Using CP2K at the rev-vdW-DF2 level, I obtained the volume per atom, density and band gap of 18 crystals that contain fluorine, as listed below. The column of mean atomic mass needs no calculation, since the formula determines it.

```
crystal  structure  mean atomic mass (u)  volume per atom (Å³)  density (g/cm³)  band gap (eV)
KF       rock salt                 29.05                19.049              2.5           6.04
CsF      rock salt                 75.95                27.633              4.6           5.24
SrBrF       P4/nmm                 62.17                21.948              4.7           5.00
NaAsF6       Fm-3m                 26.49                16.805              2.6           4.54
Na2HF       P4/mmm                 16.50                12.864              2.1           3.48
Rb2PtF6      P-3m1                 53.33                16.506              5.4           2.54
K2PtF6       P-3m1                 43.03                14.973              4.8           2.49
NaBiF6       Fm-3m                 43.24                20.621              3.5           2.18
BrF3        Cmc2_1                 34.22                15.868              3.6           1.91
Hg2IF         I4mm                136.77                30.252              7.5           1.54
SrCuTeF     P4/nmm                 74.44                20.883              5.9           1.48
HgF         I4/mmm                109.79                19.120              9.5           1.27
BaCdAsF     P4/nmm                 85.92                23.946              6.0           1.02
BaAsF         Cmcm                 77.08                24.172              5.3           0.00
Os2N3F3         C2                 59.93                12.171              8.2           0.00
TaNF          P3m1                 71.32                13.367              8.9           0.00
K2TlWF6      Fm-3m                 58.04                20.462              4.7           0.00
TaPF          P3m1                 76.97                16.699              7.7           0.00
```

Crystals with a larger band gap mostly have a lower density. I note an exception in Hg2IF and K2TlWF6: Hg2IF has the larger band gap (1.54 eV, against 0.00 eV for K2TlWF6), while its density of 7.5 g/cm³ is higher than the 4.7 g/cm³ of K2TlWF6.

Whether all of these crystals can be made is not something these calculations show, and some exist only on paper.